The table lists the density and mean nearest-neighbour distance of 14 crystals of space group I4/mmm, calculated with MACE-MPA-0 in MACE.

```json
[
  {"crystal": "Au", "density (g/cm³)": 17.95, "mean nearest-neighbour distance (Å)": 2.889},
  {"crystal": "HoOs2Ge2", "density (g/cm³)": 12.72, "mean nearest-neighbour distance (Å)": 2.618},
  {"crystal": "Fe3Ni4Pt", "density (g/cm³)": 10.33, "mean nearest-neighbour distance (Å)": 2.555},
  {"crystal": "Ru2Ge3", "density (g/cm³)": 9.55, "mean nearest-neighbour distance (Å)": 2.615},
  {"crystal": "HfCr2CN2", "density (g/cm³)": 8.82, "mean nearest-neighbour distance (Å)": 2.058},
  {"crystal": "Na2SnBi5", "density (g/cm³)": 8.34, "mean nearest-neighbour distance (Å)": 3.485},
  {"crystal": "Ce2HfO6", "density (g/cm³)": 8.09, "mean nearest-neighbour distance (Å)": 2.289},
  {"crystal": "Ba2Tl2CuO6", "density (g/cm³)": 7.61, "mean nearest-neighbour distance (Å)": 2.149},
  {"crystal": "SrPd2Ge2", "density (g/cm³)": 7.27, "mean nearest-neighbour distance (Å)": 2.719},
  {"crystal": "Zr4Sb4C", "density (g/cm³)": 5.25, "mean nearest-neighbour distance (Å)": 2.668},
  {"crystal": "LaMn4Al8", "density (g/cm³)": 4.69, "mean nearest-neighbour distance (Å)": 2.647},
  {"crystal": "Al2Ga", "density (g/cm³)": 4.05, "mean nearest-neighbour distance (Å)": 2.855},
  {"crystal": "Zr4P4C", "density (g/cm³)": 3.79, "mean nearest-neighbour distance (Å)": 2.472},
  {"crystal": "TiBe12", "density (g/cm³)": 2.33, "mean nearest-neighbour distance (Å)": 2.156}
]
```

The mean nearest-neighbour distance ranges from 2.058 Å for HfCr2CN2 to 3.485 Å for Na2SnBi5. The table reveals no clear link between the mean nearest-neighbour distance and the density.